The table holds calculated lattice parameters a of 11 crystals of the ReO3 type. Method: PBE. Program: VASP 6.6.1. The column for mean atomic mass is not a result of the calculations. It is taken from the formula.

```
crystal  a (Å)  mean atomic mass (u)
AlC3     3.932                 15.75
AsH3     3.625                 19.49
Al3N     4.006                 23.74
RhH3     3.331                 26.48
AlP3     4.652                 29.98
Zn3O     4.205                 53.03
Ga3B     4.319                 54.99
SnCl3    5.212                 56.27
HfSi3    5.108                 65.69
TaSi3    4.904                 66.30
TiBr3    5.130                 71.89
```

Crystals with a larger lattice parameter a mostly have a higher mean atomic mass as well. AlC3 does not follow this. Its lattice parameter a is larger than that of RhH3, 3.932 Å against 3.331 Å. Yet its mean atomic mass is lower: 15.75 u against 26.48 u. SnCl3 has the largest lattice parameter a in the table, 5.212 Å. The smallest lattice parameter a belongs to RhH3, with 3.331 Å.